### Computed band gap and net spin moment per atom for films that contain oxygen

Using HSE06 as implemented in VASP, we obtain the band gap and net spin moment per atom of 8 films that contain oxygen, shown in the table. A relaxation with r2SCAN provides the crystal structures used here.

| crystal | crystal structure | film | band gap (eV) | net moment per atom (μB) |
|---|---|---|---|---|
| FeHO2(100) | Pmn2_1 | 8.3 Å | 2.6 | 1.2 |
| MnSeO3(100) | Pnma | 9.0 Å | 3.7 | 1.0 |
| NaNiO2(100) | C2/m | 10.1 Å | 1.8 | 0.2 |
| NiAsO4(110) | I4_1md | 13.2 Å | 1.3 | 0.2 |
| NaCoO2(11-20) | R-3m | 5.8 Å | 3.0 | 0.5 |
| VO2(001) | P4_2/mnm | 4.2 Å | 1.9 | 0.1 |
| Ta2CoO6(001) | P4_2/mnm | 4.5 Å | 2.7 | 0.3 |
| KMgNiIO6(11-20) | P312 | 10.4 Å | 1.9 | 0.1 |

Averaged over the 3 crystals that contain nickel, the net spin moment per atom is 0.2 μB, compared with 0.6 μB for the rest. A larger band gap largely goes together with a larger net spin moment per atom, though not for every pair of crystals. NaCoO2(11-20) departs from this trend: its band gap is larger than that of FeHO2(100) (3.0 eV against 2.6 eV), yet its net spin moment per atom is smaller (0.5 μB against 1.2 μB).